# Computed density, band gap and volume per atom for crystals of space group C2/m

Using SIESTA 5.4.2 at the vdW-DF-C09 level, I obtained the density, band gap and volume per atom for 8 crystals of space group C2/m, as tabulated below. Note on the mass column: these values follow from the formulas and were not computed.

| crystal | density (g/cm³) | band gap (eV) | volume per atom (Å³) | mean atomic mass (u) |
|---|---|---|---|---|
| InSbSe3 | 6.027 | 0.000 | 26.1 | 94.70 |
| Pt2IrTe6 | 10.007 | 0.000 | 24.9 | 149.78 |
| ZrPtSe2S2 | 6.658 | 0.000 | 21.1 | 84.73 |
| AlBP2 | 2.706 | 0.000 | 15.3 | 24.93 |
| YNbO4 | 4.475 | 3.192 | 15.2 | 40.97 |
| NaAgO2 | 5.304 | 0.404 | 12.7 | 40.71 |
| Ni2Cu5 | 9.389 | 0.000 | 11.0 | 62.16 |
| LiCo3O6 | 4.840 | 0.000 | 9.6 | 27.97 |

In terms of volume per atom, InSbSe3 (26.1 Å³) and LiCo3O6 (9.6 Å³) mark the two ends of the set. A larger volume per atom mostly goes along with a higher mean atomic mass in this set. Compare AlBP2 and Ni2Cu5. The volume per atom of AlBP2 is larger (15.3 Å³ against 11.0 Å³), but its mean atomic mass is lower (24.93 u against 62.16 u), contrary to the tendency. The mean volume per atom is 12.5 Å³ for the 3 crystals that contain oxygen and 19.7 Å³ for those that do not.